Overview of density and mean nearest-neighbour distance in crystals of space group P4_2/nmc

We ran MACE-MPA-0 calculations in MACE 0.3.16 for 10 crystals of space group P4_2/nmc, and the table shows the resulting density and mean nearest-neighbour distance. The mean atomic mass column needs no calculation of its own, since the formula fixes it.

```
crystal,density (g/cm³),mean atomic mass (u),mean nearest-neighbour distance (Å)
ZrSe2,5.67,83.06,2.70
HfSe2,7.74,112.14,2.66
ZrS2,4.08,51.78,2.56
Hg3P2,8.62,132.74,2.54
ZrO2,5.80,41.07,2.09
HfO2,10.36,70.16,2.06
SnO2,7.09,50.24,2.05
Li6ZnO4,2.76,15.55,1.96
TiO2,4.22,26.62,1.88
NaAlH4,1.15,9.00,1.77
```

- There is a general trend in the table for the mean atomic mass to be higher where the mean nearest-neighbour distance is larger.
- An example that goes the other way: the mean nearest-neighbour distance of ZrSe2 (2.70 Å) is larger than that of Hg3P2 (2.54 Å), and still ZrSe2 has a lower mean atomic mass, 83.06 u compared with 132.74 u.
- The largest mean nearest-neighbour distance in this set belongs to ZrSe2 (2.70 Å). The smallest belongs to NaAlH4 (1.77 Å).